**Results for crystals that contain nitrogen: formation energy, minimum direct gap and mean nearest-neighbour distance**

The table lists formation energy, minimum direct gap and mean nearest-neighbour distance for 8 crystals that contain nitrogen, calculated with LDA in CP2K 2026.2. Mean atomic masses are derived from the formulas, not from the calculations.

```
crystal	formation energy (eV/atom)	minimum direct gap (eV)	mean nearest-neighbour distance (Å)	mean atomic mass (u)
AlBN2 (Pmma)	-1.11	2.8	1.528	16.5
ScAl3N4 (Pm-3m)	-1.69	1.9	2.075	22.7
AlBPN (R3m)	-0.97	1.8	1.754	20.7
Al2GaIn2N5 (Cm)	-0.91	1.3	1.939	42.3
AlB4PN4 (Cm)	-0.89	1.2	1.494	15.7
YSc2In2N5 (Imm2)	-1.35	0.9	2.258	47.8
AlGa4In3N8 (Pm)	-0.64	0.9	1.954	47.6
Y2InN3 (I4/mmm)	-1.44	0.6	2.342	55.8
```

- Crystals with a higher mean atomic mass tend to have a smaller minimum direct gap.
- The tendency does not hold for ScAl3N4 compared with AlB4PN4. With mean atomic mass values of 22.7 u and 15.7 u, their minimum direct gaps are 1.9 eV and 1.2 eV, so the minimum direct gap of ScAl3N4 is larger.
- Of the crystals listed, 4 contain indium. Their mean minimum direct gap is 0.9 eV, against 1.9 eV for the others.
- The minimum direct gap ranges from 0.6 eV for Y2InN3 to 2.8 eV for AlBN2.